### Calculated ionisation energy, electron affinity, mean nearest-neighbour distance and band gap for films that contain lanthanum

Below you will find 11 films that contain lanthanum. Their ionisation energy, electron affinity, mean nearest-neighbour distance and band gap were calculated with PBEsol, and the unnamed code was the program used.

```
crystal             crystal structure                     film  ionisation energy (eV)  electron affinity (eV)  mean nearest-neighbour distance (Å)  band gap (eV)
LaTaSiGeO8(100)                 I-4m2                    3.5 Å                   6.746                   4.750                               1.7739           2.00
KLaTiO4(100)                   P4/nmm                    9.5 Å                   4.501                   1.966                               2.0959           2.53
KLaHf2O6(100)                   I-42m                   11.4 Å                   5.952                   2.165                               2.1198           3.79
La2MgHfSeO5(11-20)                  –  11 Å, Se at the surface                   6.830                   4.142                               2.1470           2.69
LaLuY2O6(11-20)                  P3m1                    7.4 Å                   4.263                   1.475                               2.1789           2.79
LaYO3(10-10)                      R32                    6.9 Å                   4.432                   1.614                               2.1867           2.82
LaSO(110)                        Cmce                   10.7 Å                   3.534                   1.817                               2.2113           1.72
La2O3(11-20)                    P-3m1                    3.9 Å                   4.094                   1.319                               2.2315           2.78
LaBiTeO2(100)                    I4mm                    4.0 Å                   4.519                   2.934                               2.3427           1.58
LaBiTe2O(110)                  P4/nmm                    8.5 Å                   4.458                   4.098                               2.6298           0.36
LaSi(010)                        Pnma                    4.0 Å                   2.654                   2.409                               2.6743           0.24
```

Among these crystals, La2MgHfSeO5(11-20) has the highest ionisation energy (6.830 eV). The lowest value, 2.654 eV, is found for LaSi(010). Next, compare ionisation energy and electron affinity. In this table, a higher ionisation energy usually goes along with a larger electron affinity. Looking closely, LaYO3(10-10) and LaSi(010) do not fit the pattern. The ionisation energy is 4.432 eV for LaYO3(10-10) and 2.654 eV for LaSi(010), while the electron affinity is 1.614 eV for LaYO3(10-10) and 2.409 eV for LaSi(010), so the electron affinity of LaYO3(10-10) is smaller.